**A table of Fermi velocity and density of states near the Fermi level for crystals with the Heusler structure**

We begin with a table of 12 crystals with the Heusler structure and their Fermi velocity and density of states near the Fermi level. The values come from calculations with LDA, carried out in FLEUR. The crystal structures were relaxed beforehand with PBEsol, a different method from the one used for these values. The mean atomic mass in the table is not a result of the calculations. It follows directly from the formula.

| crystal | mean Fermi velocity (×10⁵ m/s) | DOS within 0.2 eV of the Fermi level (states/eV per atom) | mean atomic mass (u) |
|---|---|---|---|
| VMn2Si | 2.5 | 0.8 | 47 |
| CrAlFe2 | 1.3 | 1.4 | 48 |
| Mn2MoSi | 2.3 | 0.5 | 58 |
| LiAl2Ir | 7.8 | 0.4 | 63 |
| LiPd2Ge | 7.1 | 0.4 | 73 |
| MnNi2Sb | 4.5 | 0.6 | 74 |
| ScInAg2 | 6.3 | 0.4 | 94 |
| MnPd2Sb | 5.1 | 0.5 | 97 |
| LuInCu2 | 7.2 | 0.3 | 104 |
| YPd2Sn | 5.2 | 0.5 | 105 |
| YAg2Sn | 8.5 | 0.3 | 106 |
| YbInAu2 | 3.9 | 1.0 | 170 |

Of all the crystals listed, YAg2Sn has the highest Fermi velocity, at 8.5 ×10⁵ m/s. The lowest Fermi velocity belongs to CrAlFe2, at 1.3 ×10⁵ m/s. The density of states near the Fermi level and the Fermi velocity tend to move in opposite directions: where the density of states near the Fermi level is higher, the Fermi velocity is mostly lower. The tendency is not without exceptions. Compare MnNi2Sb with Mn2MoSi: the density of states near the Fermi level of MnNi2Sb, 0.6 states/eV per atom, is higher than the 0.5 states/eV per atom of Mn2MoSi, and yet the Fermi velocity of MnNi2Sb, 4.5 ×10⁵ m/s, is higher than that of Mn2MoSi, 2.3 ×10⁵ m/s. Among the crystals, 4 contain manganese. Their mean Fermi velocity is 3.6 ×10⁵ m/s, against 5.9 ×10⁵ m/s for the other crystals.